## Results for point defects in crystals that contain zinc: maximum atomic spin moment and maximum gap near the Fermi level

The table below lists the maximum atomic spin moment and maximum gap near the Fermi level of 14 point defects in crystals that contain zinc, all of which I calculated with LDA in CP2K 2026.2. All structures were taken from an earlier relaxation with PBE.

```
crystal    crystal structure                                                               defect  max. spin moment of an atom (μB)  max. gap near the Fermi level (eV)
ZnAl2Se4                 I-4                           Al vacancy (site 1 of 2), cell of 34 atoms                             0.447                                0.39
Zn2GeSnO6                 R3                                         Sn vacancy, cell of 39 atoms                             0.000                                1.54
Mg6ZnS7                 R-3m                     S-on-Mg antisite (site 3 of 3), cell of 42 atoms                             1.040                                0.37
V2ZnO6                    C2                                         Zn vacancy, cell of 35 atoms                             0.000                                2.54
Mg2ZnO3                P-3m1                                         Zn vacancy, cell of 23 atoms                             0.264                                2.98
Zn2SiO4                I-42d                                         Si vacancy, cell of 27 atoms                             0.846                                1.88
MgZn2CdO4                 Pm                                           Ag-doped, cell of 32 atoms                             0.279                                0.23
ZnAl2O4               spinel                                         Zn vacancy, cell of 27 atoms                             0.449                                3.56
Zn2TeSe                 P3m1                 Zn vacancy (next to 1 Se and 3 Te), cell of 35 atoms                             0.000                                0.33
InGaZnO4                 R3m                                  Zn-on-Ga antisite, cell of 28 atoms                             0.200                                0.98
TiZnO3                   R-3                                           Bi-doped, cell of 40 atoms                             0.188                                1.57
ZnGeO3                   R-3                                           Ag-doped, cell of 40 atoms                             0.400                                0.84
ZnO                     Immm  Zn vacancy, −1% biaxial strain in the (110) plane, cell of 31 atoms                             0.144                                0.75
MgZnO2                  P3m1                                           Ag-doped, cell of 36 atoms                             0.264                                1.06
```

Although the maximum atomic spin moment of the Al vacancy in ZnAl2Se4 (0.447 μB) hardly differs from that of the Zn vacancy in ZnAl2O4 (0.449 μB), the maximum gap near the Fermi level is 0.39 eV in one case and 3.56 eV in the other. Comparing the maximum atomic spin moment with the maximum gap near the Fermi level, I did not see a consistent pattern in these crystals.